**Point defects in crystals that contain vanadium, calculated maximum shift of a host atom, outward shift of the neighbours and defect formation energy**

The table lists maximum shift of a host atom, outward shift of the neighbours and defect formation energy for 14 point defects in crystals that contain vanadium, calculated with PBEsol in VASP 6.6.1.

```json
[
  {"crystal": "Ta3VO10", "crystal structure": "P-4", "defect": "Ta vacancy (6-fold site), cell of 27 atoms", "max. shift of a host atom (Å)": 1.018, "mean outward shift of neighbours (Å)": 0.38, "defect formation energy (eV)": 18.11},
  {"crystal": "TiVO4", "crystal structure": "P-42_1m", "defect": "O vacancy (next to 2 Ti and 1 V), cell of 23 atoms", "max. shift of a host atom (Å)": 0.372, "mean outward shift of neighbours (Å)": 0.30, "defect formation energy (eV)": 3.89},
  {"crystal": "K2V2MnO7", "crystal structure": "P-42_1m", "defect": "K vacancy, cell of 23 atoms", "max. shift of a host atom (Å)": 0.394, "mean outward shift of neighbours (Å)": 0.22, "defect formation energy (eV)": 2.98},
  {"crystal": "ScV2BrN2", "crystal structure": "P-6m2", "defect": "N vacancy, cell of 23 atoms", "max. shift of a host atom (Å)": 0.171, "mean outward shift of neighbours (Å)": 0.17, "defect formation energy (eV)": 3.73},
  {"crystal": "CaV2O6", "crystal structure": "C2/m", "defect": "O vacancy (site 2 of 3), cell of 26 atoms", "max. shift of a host atom (Å)": 0.314, "mean outward shift of neighbours (Å)": 0.14, "defect formation energy (eV)": 4.83},
  {"crystal": "VCoSb", "crystal structure": "half-Heusler", "defect": "V vacancy, cell of 23 atoms", "max. shift of a host atom (Å)": 0.127, "mean outward shift of neighbours (Å)": 0.13, "defect formation energy (eV)": -0.56},
  {"crystal": "TaNbV2O8", "crystal structure": "Cmm2", "defect": "O vacancy (site 1 of 4), cell of 23 atoms", "max. shift of a host atom (Å)": 0.222, "mean outward shift of neighbours (Å)": 0.11, "defect formation energy (eV)": 5.75},
  {"crystal": "Li3VCo2O6", "crystal structure": "C2/m", "defect": "O vacancy (next to 1 Co, 3 Li and 2 V), cell of 23 atoms", "max. shift of a host atom (Å)": 0.136, "mean outward shift of neighbours (Å)": 0.04, "defect formation energy (eV)": 4.37},
  {"crystal": "VCoNiSi3", "crystal structure": "R3m", "defect": "V vacancy, cell of 23 atoms", "max. shift of a host atom (Å)": 0.130, "mean outward shift of neighbours (Å)": 0.04, "defect formation energy (eV)": 2.50},
  {"crystal": "V3Co", "crystal structure": "Pm-3n", "defect": "Co vacancy, cell of 31 atoms", "max. shift of a host atom (Å)": 0.015, "mean outward shift of neighbours (Å)": 0.01, "defect formation energy (eV)": 3.93},
  {"crystal": "V3Si", "crystal structure": "Pm-3n", "defect": "V-on-Si antisite, cell of 32 atoms", "max. shift of a host atom (Å)": 0.015, "mean outward shift of neighbours (Å)": 0.01, "defect formation energy (eV)": -0.31},
  {"crystal": "VCoSi", "crystal structure": "half-Heusler", "defect": "Co-on-V antisite, cell of 24 atoms", "max. shift of a host atom (Å)": 0.017, "mean outward shift of neighbours (Å)": -0.02, "defect formation energy (eV)": 2.34},
  {"crystal": "VCu3S4", "crystal structure": "I-42m", "defect": "Cu vacancy (site 1 of 2), cell of 31 atoms", "max. shift of a host atom (Å)": 0.066, "mean outward shift of neighbours (Å)": -0.04, "defect formation energy (eV)": 0.99},
  {"crystal": "VF2", "crystal structure": "rutile", "defect": "F vacancy, +0.5% biaxial strain in the (001) plane, cell of 23 atoms", "max. shift of a host atom (Å)": 0.122, "mean outward shift of neighbours (Å)": -0.09, "defect formation energy (eV)": 5.64}
]
```

Outward shift of the neighbours tends to be larger where maximum shift of a host atom is larger. The F vacancy in VF2 and the Co vacancy in V3Co go against this: the F vacancy in VF2 has the larger maximum shift of a host atom (0.122 Å against 0.015 Å) but the smaller outward shift of the neighbours (-0.09 Å against 0.01 Å). Each defect is neutral, and its energy is for atoms exchanged with the pure elements.